The table lists the band gaps of 6 crystals of space group Imm2 that contain arsenic, calculated with revPBE in GPAW. The crystal structures were relaxed beforehand with PBE. The mean atomic mass follows from the formula of each crystal and therefore does not depend on the calculations.

```
crystal      band gap (eV)  mean atomic mass (u)
Al4GaAs2P3           1.507                  42.0
Al3Ga2As3P2          1.425                  50.7
Ga3As2P              0.713                  65.0
GaIn2As3             0.000                  87.4
Ga3Sb2As             0.000                  87.9
Ga5Sb4As             0.000                  91.1
```

Crystals with a higher mean atomic mass tend to have a smaller band gap. The mean band gap is 1.215 eV for the 3 crystals that contain phosphorus and 0.000 eV for all others.

As is usual for revPBE, the calculated band gaps tend to lie below measured values.